# Crystals that contain tantalum: volume per atom and electron–phonon coupling constant

For 10 crystals that contain tantalum the table gives volume per atom and electron–phonon coupling constant. The numbers were calculated with r2SCAN, run in the unnamed code.

```
crystal    structure  volume per atom (Å³)  electron–phonon coupling λ
TiTa3C4         Pmmm                 10.88                        0.69
TaWSi4        P4/mmm                 13.92                        0.20
HfTaC2         P-3m1                 12.40                        0.79
TiTaAlC        P-6m2                 14.07                        0.21
TaC        rock salt                 11.10                        0.98
Ti2Ta2VN5      P-6m2                  9.94                        1.03
Ta3Cu2        I4/mmm                 15.57                        0.43
TaVN            P3m1                 11.97                        0.46
TaNb4C2N3      P-6m2                 11.11                        0.45
TaAl6W          Cmmm                 15.24                        0.54
```

As the volume per atom goes up, the electron–phonon coupling constant mostly goes down. The trend fails for HfTaC2 and TaNb4C2N3. HfTaC2 leads in volume per atom, 12.40 Å³ to 11.11 Å³, and yet its electron–phonon coupling constant of 0.79 is larger than the 0.45 of TaNb4C2N3. The same thing happens with Ta3Cu2 and TaWSi4. Ta3Cu2 has the larger volume per atom of the two, 15.57 Å³ compared with 13.92 Å³, and still its electron–phonon coupling constant of 0.43 is larger than that of TaWSi4, which is 0.20. Split the table: the 3 crystals that contain nitrogen average 11.01 Å³ in volume per atom, the remaining ones 13.31 Å³. The largest volume per atom belongs to Ta3Cu2, at 15.57 Å³, and the smallest volume per atom to Ti2Ta2VN5, at 9.94 Å³. TaC and TaNb4C2N3 match in volume per atom, 11.10 Å³ to 11.11 Å³, yet differ clearly in electron–phonon coupling constant, 0.98 to 0.45.